The band gap on the k-point mesh and net spin moment per atom were calculated for 11 crystals of space group P1. The method is r2SCAN. The program is VASP 6.6.1. All structures had been relaxed with PBE+U first. That is a different method from the one used here. A gap below 0.1 eV counts as zero. Mean atomic mass is fixed by the formula. It is not an output of the calculations.

| crystal | gap on the k-point mesh (eV) | mean atomic mass (u) | net moment per atom (μB) |
|---|---|---|---|
| NaLiCrO3 | 0.13 | 22 | 0.333 |
| Li2Mn5Si4O14 | 2.30 | 25 | 0.200 |
| MgTi2FeO6 | 0.71 | 27 | 0.000 |
| LiV4Cr3O12 | 0.00 | 28 | 0.750 |
| Ca2Mg2Fe9O17 | 0.00 | 30 | 0.467 |
| CsCoP3O9 | 1.80 | 31 | 0.000 |
| Mg2CdCo2O5 | 1.31 | 36 | 0.000 |
| Sr5V3Cr2O14 | 0.00 | 38 | 0.375 |
| LiNiAg2O3 | 0.00 | 47 | 0.143 |
| CrAg2SnO5 | 0.12 | 52 | 0.222 |
| Cs3Mn2NiO6 | 1.14 | 55 | 0.250 |

The 4 crystals that contain chromium have a mean net spin moment per atom of 0.420 μB. The others have a mean of 0.151 μB. The net spin moment per atom and the band gap on the k-point mesh tend to move in opposite directions. A larger net spin moment per atom mostly goes with a smaller band gap on the k-point mesh. NaLiCrO3 is an exception. Its net spin moment per atom is larger than that of LiNiAg2O3 (0.333 μB against 0.143 μB). But its band gap on the k-point mesh is larger: 0.13 eV against 0.00 eV. A further exception is Li2Mn5Si4O14 compared with MgTi2FeO6. The net spin moment per atom of Li2Mn5Si4O14 is larger, 0.200 μB compared with 0.000 μB. Yet its band gap on the k-point mesh, 2.30 eV, is larger than the 0.71 eV of MgTi2FeO6.